Below are calculated minimum direct gap and effective electron mass for 8 crystals that contain nitrogen. The calculations used PBE and ran in VASP. These calculations start from structures that were already relaxed with r2SCAN. Unlike the other values, the mean atomic mass is fixed by the formula alone.

| crystal | structure | minimum direct gap (eV) | mean atomic mass (u) | electron mass (mₑ) |
|---|---|---|---|---|
| Sn3N4 | Fd-3m | 0.50 | 58.88 | 0.1 |
| ScIn3N4 | Pc | 0.87 | 55.68 | 0.2 |
| ScAlIn2N4 | Cm | 1.37 | 44.70 | 0.2 |
| Al4As2PN | I-4 | 0.96 | 37.84 | 0.2 |
| B3PN2 | Imm2 | 0.78 | 15.24 | 0.3 |
| Si3N4 | Fd-3m | 3.46 | 20.04 | 0.4 |
| Ge3N4 | Fd-3m | 2.26 | 39.13 | 0.4 |
| ZnSiN2 | R-3m | 2.85 | 30.37 | 0.4 |

- In most cases, the crystal with the larger minimum direct gap also has the larger effective electron mass.
- Not every crystal fits. ScAlIn2N4 has a larger minimum direct gap than B3PN2, 1.37 eV against 0.78 eV. Yet its effective electron mass is smaller, 0.2 mₑ against 0.3 mₑ.
- Si3N4 has the largest minimum direct gap in the table, at 3.46 eV. Sn3N4 has the smallest, at 0.50 eV.